**Table of films with (0001) faces with surface energy and mean nearest-neighbour distance**

The table lists the surface energy and mean nearest-neighbour distance of 11 films with (0001) faces. All values were calculated with PET-OMat-S in UPET 0.3.1.

| crystal | crystal structure | film | surface energy (J/m²) | mean nearest-neighbour distance (Å) |
|---|---|---|---|---|
| ZnSnO3(0001) | R-3 | 14.3 Å | 0.4 | 2.0207 |
| Li2AuP(0001) | P6_3/mmc | 15.6 Å | 0.4 | 2.5244 |
| Li2AgP(0001) | P6_3/mmc | 15.2 Å | 0.4 | 2.5160 |
| Cu2Sn3(0001) | P6_3/mmc | 6.3 Å | 0.6 | 2.6776 |
| ScCd3(0001) | P6_3/mmc | 9.6 Å | 0.8 | 3.0365 |
| Ni3S2(0001) | R32 | 11.7 Å | 1.1 | 2.2255 |
| Fe3Sn(0001) | P6_3/mmc | 4.3 Å | 1.4 | 2.5043 |
| Li3Ga2(0001) | R-3m | 18.4 Å | 1.7 | 2.6092 |
| VSi2(0001) | P6_422 | 6.3 Å | 2.0 | 2.4815 |
| Co(0001) | hcp | 6.0 Å | 2.1 | 2.4454 |
| IrRu2(0001) | CdI2 type | 19.7 Å | 2.7 | 2.6557 |

The mean nearest-neighbour distance does not tell us much about the surface energy here.